# Table of elastic constant C11 and Young's modulus: crystals of three elements

I computed the elastic constant C11 and Young's modulus for 12 crystals of three elements with SevenNet-l3i5, using SevenNet, and collect the results in the following table.

| crystal | C11 (GPa) | Young's modulus (GPa) |
|---|---|---|
| GaBiO4 (P3_121) | 18.96 | 12 |
| K2Na3F5 (R-3m) | 58.82 | 53 |
| CsBiF4 (R-3m) | 66.34 | 42 |
| CaPbF4 (R-3m) | 98.58 | 75 |
| Zn7SeS6 (R3m) | 114.06 | 75 |
| Al3As2P (I-4m2) | 128.68 | 90 |
| CuBi2O6 (P4_2/mnm) | 134.22 | 84 |
| HfNiGe (half-Heusler) | 196.57 | 102 |
| Ta2AsP (P-6m2) | 209.48 | 230 |
| Al6AsN5 (P31m) | 272.78 | 204 |
| LiTaO3 (R-3c) | 274.68 | 224 |
| Ta6AgAu (Pm-3) | 295.34 | 102 |

Among these crystals, the Young's modulus of Ta2AsP is highest, at 230 GPa, while that of GaBiO4 is lowest, at 12 GPa. In most cases, the crystal with the higher Young's modulus also has the higher elastic constant C11. I note an exception in Ta2AsP and Ta6AgAu: Ta2AsP has the higher Young's modulus (230 GPa, against 102 GPa for Ta6AgAu), while its elastic constant C11 of 209.48 GPa is lower than the 295.34 GPa of Ta6AgAu.